## Table of maximum atomic spin moment and gap between filled and empty levels for point defects in crystals that contain oxygen

The maximum atomic spin moment and gap between filled and empty levels of 6 point defects in crystals that contain oxygen were calculated with vdW-DF-C09, using SIESTA, and are given in the table. Structures were relaxed beforehand with HSE06.

```
crystal      crystal structure                      defect  max. spin moment of an atom (μB)  gap between filled and empty levels (eV)
ZrO2                  P4_2/nmc  Rh-doped, cell of 48 atoms                              0.62                                       0.3
Ba3V2O8                   R-3m                     3.12% P                              0.63                                       0.5
BaSc2Se4O12                P-1  Bi-doped, cell of 38 atoms                              0.27                                       0.2
Y2O3                      Ia-3   P-doped, cell of 40 atoms                              0.51                                       0.6
Sc2Si2O7                  C2/m  Mn-doped, cell of 33 atoms                              3.60                                       0.7
LiO                   P6_3/mmc  Co-doped, cell of 72 atoms                              1.80                                       0.6
```

Crystals with a larger gap between filled and empty levels mostly have a larger maximum atomic spin moment, with some exceptions. One exception: the gap between filled and empty levels of P-doped Y2O3 is larger than that of Ba3V2O8 with 3.12% P, 0.6 eV against 0.5 eV, yet its maximum atomic spin moment, 0.51 μB, is smaller than 0.63 μB. Mn-doped Sc2Si2O7 has the largest maximum atomic spin moment at 3.60 μB. Bi-doped BaSc2Se4O12 has the smallest maximum atomic spin moment at 0.27 μB.